# Data on crystals of space group R-3 that contain oxygen: band gap and maximum atomic spin moment

Calculations with rSCAN in VASP 6.6.1 gave the band gap and maximum atomic spin moment listed here for 9 crystals of space group R-3 that contain oxygen. Structures used here come from an earlier relaxation with PBE.

| crystal | band gap (eV) | max. spin moment of an atom (μB) |
|---|---|---|
| Rb2LiOs2O6 | 0.000 | 0.4 |
| TiFeO3 | 0.000 | 3.7 |
| La2AlRuO6 | 0.000 | 0.7 |
| Ba2LaIrO6 | 0.000 | 1.2 |
| La2AlNiO6 | 0.000 | 1.0 |
| TiCoO3 | 0.908 | 2.7 |
| La2ScFeO6 | 1.164 | 4.1 |
| La2AlFeO6 | 1.504 | 4.1 |
| La2CrAlO6 | 2.689 | 2.8 |

The maximum atomic spin moment and the band gap tend to rise together: a larger maximum atomic spin moment usually goes with a larger band gap. TiFeO3 departs from this pattern relative to TiCoO3. Its maximum atomic spin moment is larger, 3.7 μB against 2.7 μB, while its band gap is smaller, 0.000 eV against 0.908 eV. La2ScFeO6 and La2CrAlO6 also break the tendency: La2ScFeO6 has the larger maximum atomic spin moment (4.1 μB against 2.8 μB), yet its band gap is smaller (1.164 eV against 2.689 eV). Averaged over the 3 crystals that contain iron, the maximum atomic spin moment is 4.0 μB. For the rest it is 1.5 μB.